The mean nearest-neighbour distance, transverse speed of sound and bulk modulus in this table rest on calculations with Stillinger-Weber in LAMMPS and cover 19 crystals that contain sulfur. The mean atomic mass listed here derives from the formula and needs no calculation.

| crystal | mean nearest-neighbour distance (Å) | transverse speed of sound (km/s) | mean atomic mass (u) | bulk modulus (GPa) |
|---|---|---|---|---|
| Zn6Cd2SeS7 (P3m1) | 2.3676 | 2.71 | 58 | 82.06 |
| Zn2Cd2HgS5 (R3m) | 2.4123 | 2.59 | 72 | 78.05 |
| Zn3CdTeSe2S (Pmm2) | 2.4562 | 2.56 | 78 | 71.63 |
| Zn2Cd3HgS6 (Cm) | 2.4195 | 2.52 | 72 | 68.18 |
| Zn4Te2SeS (Pmm2) | 2.4719 | 2.50 | 78 | 81.11 |
| Cd2HgS3 (Imm2) | 2.5283 | 2.47 | 87 | 63.41 |
| ZnCd2HgS4 (Cm) | 2.4312 | 2.44 | 77 | 65.91 |
| Zn2Cd2TeSe2S (Pmm2) | 2.5012 | 2.41 | 84 | 63.49 |
| Zn5HgTe3S3 (P3m1) | 2.4770 | 2.41 | 84 | 84.92 |
| ZnS (wurtzite) | 2.3408 | 2.33 | 49 | 79.53 |
| Zn6Te4SeS (C222) | 2.5220 | 2.28 | 84 | 71.39 |
| ZnCd3Te2S2 (Cmm2) | 2.5313 | 2.27 | 90 | 56.96 |
| Cd4TeSe2S (P3m1) | 2.6083 | 2.25 | 96 | 50.91 |
| Cd8Te4Se3S (P3m1) | 2.6407 | 2.08 | 105 | 47.83 |
| Cd4Te3S (Pmm2) | 2.6720 | 2.00 | 108 | 46.12 |
| Zn3Hg5Se4S4 (Cm) | 2.4858 | 1.92 | 103 | 68.58 |
| Hg4TeS3 (I-42m) | 2.5756 | 1.63 | 128 | 60.58 |
| ZnHg3Te2SeS (Cm) | 2.5670 | 1.55 | 129 | 54.49 |
| Hg5Te2Se2S (R3m) | 2.6479 | 1.42 | 145 | 48.83 |

The table shows a tendency for the bulk modulus to be lower when the mean nearest-neighbour distance is larger. One exception involves Zn5HgTe3S3 and Zn2Cd2HgS5. The mean nearest-neighbour distance of Zn5HgTe3S3 (2.4770 Å) exceeds that of Zn2Cd2HgS5 (2.4123 Å), while its bulk modulus (84.92 GPa) is higher than that of Zn2Cd2HgS5 (78.05 GPa). Of all entries, Zn5HgTe3S3 has the highest bulk modulus (84.92 GPa) and Cd4Te3S the lowest bulk modulus (46.12 GPa).